Crystals that contain gallium: density, effective electron mass and mean nearest-neighbour distance

The table below contains 8 crystals that contain gallium. For each of them it gives the density, effective electron mass and mean nearest-neighbour distance, which were calculated with r2SCAN+rVV10 using VASP.

\begin{tabular}{lrrrr}
\hline
crystal & structure & density (g/cm³) & electron mass (mₑ) & mean nearest-neighbour distance (Å) \\
\hline
GaBAsN & Amm2 & 4.3 & 0.6 & 1.68 \\
GaBN2 & Pmma & 3.9 & 0.5 & 1.54 \\
GaInS2 & Cm & 4.7 & 0.3 & 2.40 \\
AlGa2B3As3N3 & P-62m & 4.0 & 0.3 & 1.88 \\
GaInN2 & R-3m & 8.0 & 0.3 & 2.19 \\
GaN & wurtzite & 6.1 & 0.2 & 1.95 \\
YGaN2 & P3m1 & 5.3 & 0.2 & 2.02 \\
GaInAsP & Pmm2 & 5.0 & 0.1 & 2.45 \\
\hline
\end{tabular}

In most cases, a crystal whose effective electron mass is larger has a mean nearest-neighbour distance that is smaller, although there are exceptions. Compare GaInS2 with GaN. Although GaInS2 has the larger effective electron mass (0.3 mₑ, against 0.2 mₑ for GaN), its mean nearest-neighbour distance of 2.40 Å is larger than the 1.95 Å of GaN. Averaged over the 3 crystals that contain boron, the effective electron mass is 0.5 mₑ. For the remaining crystals the mean is 0.2 mₑ.